Calculated values of density and elastic constant C11 for 8 crystals that contain silicon follow. Method: PET-OMat-S. Program: UPET 0.3.1.

| crystal | density (g/cm³) | C11 (GPa) |
|---|---|---|
| ZrSi5N8 (R-3m) | 4.3 | 541 |
| NbSi5C6 (P3m1) | 3.8 | 409 |
| NbCoNiSi2 (I-4m2) | 6.9 | 281 |
| Si3GeSn2C4 (P3m1) | 5.0 | 231 |
| VFe2Si (Heusler) | 7.1 | 216 |
| NaSmNi4Si2 (P-6m2) | 5.7 | 187 |
| TaSi3Ge4 (P-43m) | 5.0 | 96 |
| Cs2SiF6 (Fm-3m) | 3.7 | 25 |

In this table, the elastic constant C11 does not follow the density in any clear way. The elastic constant C11 is highest for ZrSi5N8 and lowest for Cs2SiF6, at 541 GPa and 25 GPa.